### Density and mean nearest-neighbour distance in a set of crystals of four elements

In the following table I have gathered the density and mean nearest-neighbour distance of 13 crystals of four elements, which were obtained from PBE calculations carried out in VASP 6.6.1. The mean atomic mass in the table is not a result of the calculations, since it follows directly from the chemical formula. It is known that PBE tends to overestimate volumes slightly, so the resulting densities are somewhat too low.

| crystal | structure | density (g/cm³) | mean nearest-neighbour distance (Å) | mean atomic mass (u) |
|---|---|---|---|---|
| Al2BP2N | P3m1 | 2.706 | 1.959 | 23 |
| Mg8ZnCdO10 | P2/m | 4.388 | 2.131 | 27 |
| Y2Sc2AlN5 | R3m | 4.970 | 2.282 | 36 |
| Li6WSnS8 | P-42m | 2.228 | 2.374 | 38 |
| Li2Cu2MoS4 | I-42m | 3.606 | 2.354 | 41 |
| CaRuSeO2 | P4/mmm | 5.146 | 2.259 | 50 |
| YGaIn3N5 | R3m | 6.052 | 2.131 | 57 |
| Y2In3BP6 | Cm | 4.132 | 2.411 | 60 |
| YFeAsS | P4/nmm | 5.285 | 2.529 | 63 |
| GeSnSe2O2 | Cmmm | 5.907 | 2.191 | 64 |
| BaAgRhAs2 | I-4m2 | 7.188 | 2.763 | 100 |
| NbSnPbC | P3m1 | 8.005 | 2.329 | 108 |
| Sr2MnReSb4 | I-4m2 | 6.971 | 2.957 | 113 |

There is a tendency in the table for a higher density to go together with a higher mean atomic mass, even if not every crystal fits it. When Mg8ZnCdO10 and Li6WSnS8 are compared, the tendency is reversed: Mg8ZnCdO10 has the higher density, 4.388 g/cm³ against 2.228 g/cm³, yet its mean atomic mass is lower, 27 u against 38 u. Since the atoms of Li6WSnS8 take up more room than those of Mg8ZnCdO10 (27.977 Å³ against 10.072 Å³), it ends up less dense despite its heavier atoms. Density being mean atomic mass over volume per atom, this difference in volume accounts for the result. Another case that goes against the trend involves Y2Sc2AlN5 and Li2Cu2MoS4, where the density of Y2Sc2AlN5 (4.970 g/cm³) is higher than that of Li2Cu2MoS4 (3.606 g/cm³), while the mean atomic mass of Y2Sc2AlN5, at 36 u, is lower than that of Li2Cu2MoS4, at 41 u. Although the atoms of Li2Cu2MoS4 are heavier, it is the less dense of the two. This is because they take up more room, with a volume per atom of 18.687 Å³ compared with 12.187 Å³ for Y2Sc2AlN5, and density is the mean atomic mass divided by the volume per atom.